# Table of band gaps for crystals of space group Cm

The band gaps listed here for 10 crystals of space group Cm are calculated values (WC, Quantum ESPRESSO). The calculations use structures relaxed previously with r2SCAN. The mean atomic mass is given by the formula rather than calculated.

| crystal | mean atomic mass (u) | band gap (eV) |
|---|---|---|
| Al4PN3 | 23 | 0.262 |
| Al4AsN3 | 28 | 0.000 |
| Sc3Al3Ga2N8 | 29 | 1.460 |
| Al4SbN3 | 34 | 0.000 |
| Sc3InO6 | 35 | 3.459 |
| Si2Ge3SnC6 | 39 | 1.083 |
| BaSrTi2O6 | 42 | 2.071 |
| Zr2VWN4 | 59 | 0.000 |
| Ga5As4P | 68 | 0.574 |
| HfTaW2N4 | 98 | 0.000 |

A plot of mean atomic mass against band gap for these crystals would show scatter rather than a trend. Averaged over the 6 crystals that contain nitrogen, the band gap is 0.287 eV, against 1.797 eV for the rest. As a rule, WC underestimates band gaps compared with measurement.